## Calculated Young's modulus and bulk modulus of crystals of space group Pm

This table gives calculated values of the Young's modulus and bulk modulus for 16 crystals of space group Pm, with every calculation done in MACE at the MACE-MPA-0 level.

| crystal | Young's modulus (GPa) | bulk modulus (GPa) |
|---|---|---|
| MgGa2SnN4 | 174.5 | 126.64 |
| ZrHfTi2S8 | 86.2 | 73.04 |
| Mg2Sc2AlGaO8 | 182.8 | 160.26 |
| MgHg3S4 | 40.8 | 49.22 |
| AlGa7Sb2N6 | 91.8 | 69.08 |
| MgZn5Se3S3 | 68.2 | 58.81 |
| In3AsPN | 71.5 | 71.95 |
| MgGaInSnN4 | 158.8 | 124.98 |
| Cd2Sn2SeS3 | 52.0 | 59.51 |
| Mg3ZnCd2O6 | 89.2 | 97.16 |
| TaNbN2 | 269.6 | 346.75 |
| TaNb3O10 | 51.7 | 36.74 |
| NiCuAg4Sn2 | 60.5 | 81.54 |
| AlGaInP3 | 103.3 | 83.17 |
| ZrTi2MoSi4 | 222.1 | 156.14 |
| CoNi5PdIrSi8 | 188.1 | 164.13 |

At 269.6 GPa, the Young's modulus of TaNbN2 is the highest in the table, whereas MgHg3S4 has the lowest Young's modulus, with 40.8 GPa. The Young's modulus and the bulk modulus appear to be linked, since a higher Young's modulus generally comes with a higher bulk modulus in this set. One exception can be seen when comparing AlGa7Sb2N6 with NiCuAg4Sn2. Although AlGa7Sb2N6 has the higher Young's modulus (91.8 GPa against 60.5 GPa), its bulk modulus of 69.08 GPa is lower than that of NiCuAg4Sn2, which is 81.54 GPa. The mean Young's modulus of the other crystals is 138.7 GPa, while the 4 that contain sulfur reach a mean of 61.8 GPa.